Density of states near the Fermi level and work function in films with (0001) faces

Calculations with LDA in Quantum ESPRESSO provide the density of states near the Fermi level and work function of the 12 films with (0001) faces compiled below.

| crystal | crystal structure | film | DOS within 0.2 eV of the Fermi level (states/eV per atom) | work function (eV) |
|---|---|---|---|---|
| In2Ni2Ge(0001) | – | 10 Å, Ge at the surface | 0.4 | 4.924 |
| Mg3Sn(0001) | P6_3/mmc | 7.7 Å | 0.6 | 3.768 |
| Ni(0001) | hcp | 11.9 Å | 1.9 | 5.515 |
| GaIn2Ni2(0001) | – | 10 Å, Ga at the surface | 0.4 | 4.853 |
| Mn3Ir(0001) | – | 8 Å, Mn at the surface | 1.1 | 5.337 |
| MnW3(0001) | R-3m | 5.3 Å | 0.9 | 4.410 |
| La3Sc(0001) | P6_3/mmc | 14.2 Å | 1.9 | 3.477 |
| In3Ni2(0001) | – | 10 Å, In at the surface | 0.5 | 4.358 |
| Ti2O3(0001) | R-3c | 9.2 Å | 1.0 | 3.445 |
| Ti3Pb(0001) | P6_3/mmc | 7.0 Å | 2.0 | 4.438 |
| Mg3Mn3Ir2(0001) | – | 8 Å, Mg at the surface | 0.9 | 4.325 |
| AlCoW(0001) | P3_112 | 4.3 Å | 0.7 | 4.783 |

Sorting the crystals by work function does not produce any clear ordering in density of states near the Fermi level.